This entry collects calculated values of the mean nearest-neighbour distance and formation energy for 18 crystals that contain lanthanum. All calculations were carried out in MACE 0.3.16 at the MACE-MPA-0 level.

```
crystal             mean nearest-neighbour distance (Å)  formation energy (eV/atom)
LaGa6 (Pm-3m)                                     2.585                        0.21
La2Zn17 (R-3m)                                    2.669                       -0.27
La2CuSi (P4/mmm)                                  3.182                       -0.34
La2InCu2 (P4/mbm)                                 2.874                       -0.35
SrLa3Si8 (C222)                                   2.632                       -0.59
La7Pt3 (P6_3mc)                                   3.005                       -0.79
La2CoNiTe6 (R-3)                                  2.789                       -0.79
La2AlPtSi2 (Imm2)                                 2.697                       -0.94
LaLuMgS4 (I4mm)                                   2.482                       -1.62
LaTaGe2O6 (P4/mmm)                                2.193                       -1.72
La4Se3N2 (Pnnm)                                   2.623                       -1.89
Ba2LaIrO6 (R-3)                                   2.202                       -2.45
LaYCl6 (P-6)                                      2.883                       -2.46
LaAl2BiO6 (Imm2)                                  2.022                       -2.83
NaLaZr2O6 (Fm-3m)                                 2.250                       -3.16
KLaZr2O6 (Pmm2)                                   2.198                       -3.31
LaYSc2O6 (P4/mmm)                                 2.189                       -3.35
LaAlO3 (P2_1/m)                                   1.924                       -3.42
```

Of all entries, the mean nearest-neighbour distance is largest for La2CuSi and smallest for LaAlO3, the values being 3.182 Å and 1.924 Å respectively. Taken as a whole, the data suggest that a larger mean nearest-neighbour distance is usually accompanied by a higher formation energy. LaYCl6 and LaGa6 illustrate that the relation is not strict: LaYCl6 has the larger mean nearest-neighbour distance of the two (2.883 Å against 2.585 Å), yet the lower formation energy (-2.46 eV/atom against 0.21 eV/atom). Although the mean nearest-neighbour distance of La2Zn17 (2.669 Å) is close to that of La4Se3N2 (2.623 Å), their formation energy values, -0.27 eV/atom and -1.89 eV/atom, are distinctly different.